Collected here are the mean nearest-neighbour distance, formation energy and density of 13 crystals of three elements, as obtained from HSE06 calculations in the unnamed code.

| crystal | structure | mean nearest-neighbour distance (Å) | formation energy (eV/atom) | density (g/cm³) |
|---|---|---|---|---|
| Ag4Au4Sn | Imm2 | 2.9111 | -0.06 | 13.6 |
| TaNb2In | P2/m | 2.7789 | 0.17 | 10.4 |
| In4CoPd | P4/mmm | 2.6818 | -0.12 | 8.4 |
| Ga7InSb8 | F-43m | 2.6700 | -0.24 | 5.5 |
| Nb6CoRh | P-4m2 | 2.6061 | -0.14 | 9.1 |
| InNi2Cu | I4/mmm | 2.5922 | -0.10 | 9.4 |
| CaCu2S2 | P-3m1 | 2.4843 | -1.12 | 4.4 |
| CuGe2As3 | Cc | 2.3772 | -0.08 | 5.5 |
| Zr5C2N3 | P-6m2 | 2.3210 | -0.96 | 6.9 |
| Cu8Se3O | F-43m | 2.0994 | -0.15 | 5.0 |
| Mg2NbO3 | P-3m1 | 2.0911 | -2.42 | 5.5 |
| Ca2Cr2O5 | P4/mmm | 2.0476 | -2.46 | 4.1 |
| Cu2PbO2 | I4_1/amd | 1.9676 | -0.61 | 8.0 |

Among these crystals, the highest formation energy belongs to TaNb2In (0.17 eV/atom) and the lowest formation energy to Ca2Cr2O5 (-2.46 eV/atom). A tendency can be seen for the density to be higher in crystals whose formation energy is higher. For CuGe2As3 and Nb6CoRh the tendency does not hold. With -0.08 eV/atom, the formation energy of CuGe2As3 is higher than the -0.14 eV/atom of Nb6CoRh, yet its density, 5.5 g/cm³, is lower than 9.1 g/cm³. Taken on their own, the 4 crystals that contain oxygen give a mean formation energy of -1.41 eV/atom, against -0.29 eV/atom for the rest.